### Lattice parameter a and band gap of crystals with the fluorite structure

For this report, 8 crystals with the fluorite structure were studied. Their lattice parameter a and band gap, as calculated with RPBE in GPAW, are shown in the table.

```
crystal	a (Å)	band gap (eV)
CeO2	5.51	1.8
PbF2	6.07	4.5
RuSi2	5.71	0.0
MgF2	5.05	6.3
LiAl2	6.05	0.0
CdF2	5.55	3.0
NiSi2	5.49	0.0
CoSi2	5.40	0.0
```

Of the crystals in the table, PbF2 has the largest lattice parameter a, at 6.07 Å, and MgF2 has the smallest lattice parameter a, at 5.05 Å. In this table, there is no clear relation between the band gap and the lattice parameter a.

In general, RPBE gives band gaps smaller than those that are measured.